Using SevenNet-l3i5 in SevenNet, we calculated the maximum zone-centre phonon frequency without LO shift and volume per atom of 10 crystals of space group C2/m that contain germanium, and the results are collected in the table below.

\begin{tabular}{lrr}
\hline
crystal & max. phonon at Γ, no LO shift (cm⁻¹) & volume per atom (Å³) \\
\hline
TaMoSi2Ge2 & 387 & 14.938 \\
WMo2Si2Ge4 & 384 & 14.877 \\
Al4GeO8 & 859 & 10.209 \\
Ge4SeS3 & 237 & 20.909 \\
IrGe & 256 & 16.209 \\
Li2MgGeO4 & 596 & 9.179 \\
SiGeSn2O8 & 773 & 10.665 \\
Mg2GeSnO6 & 655 & 10.420 \\
Ca2Ge3O8 & 666 & 12.113 \\
NbW3Si6Ge2 & 422 & 14.432 \\
\hline
\end{tabular}

The maximum zone-centre phonon frequency without LO shift and the volume per atom pull in opposite directions for most of these crystals, a higher maximum zone-centre phonon frequency without LO shift generally coming with a smaller volume per atom. The trend is not without exceptions. The maximum zone-centre phonon frequency without LO shift of SiGeSn2O8 is higher than that of Li2MgGeO4, 773 cm⁻¹ compared with 596 cm⁻¹, but the volume per atom of SiGeSn2O8 is larger: 10.665 Å³ against 9.179 Å³.